Data brief: elastic constant C44, elastic constant C11, density and elastic constant C33 of crystals of space group P4/mmm

The table lists the elastic constant C44, elastic constant C11, density and elastic constant C33 of 9 crystals of space group P4/mmm, calculated with PET-OMat-S in UPET 0.3.1.

| crystal | C44 (GPa) | C11 (GPa) | density (g/cm³) | C33 (GPa) |
|---|---|---|---|---|
| Ta3AlRu2 | 90.72 | 343.63 | 12.997 | 233.70 |
| ZrWC2 | 151.56 | 466.15 | 10.737 | 638.12 |
| Zn2CrAu | 55.51 | 89.13 | 10.259 | 160.55 |
| NbIn2Ni9 | 99.36 | 243.20 | 9.225 | 236.34 |
| AlCu2Mo | 132.13 | 240.46 | 7.786 | 183.84 |
| TiNbAl2Cu4 | 83.31 | 229.17 | 6.698 | 168.87 |
| La2AlFeO6 | 114.97 | 253.87 | 6.696 | 270.47 |
| Mg3CdTe3Se | 28.12 | 98.09 | 5.162 | 96.29 |
| SrCaTe2 | 16.13 | 62.92 | 4.476 | 79.74 |

ZrWC2 has the highest elastic constant C44 (151.56 GPa), while SrCaTe2 has the lowest elastic constant C44 (16.13 GPa). As a tendency, a higher elastic constant C44 goes with a higher elastic constant C33. For AlCu2Mo and NbIn2Ni9 the order is different: AlCu2Mo has the higher elastic constant C44 (132.13 GPa versus 99.36 GPa), while its elastic constant C33 (183.84 GPa) is lower than that of NbIn2Ni9 (236.34 GPa).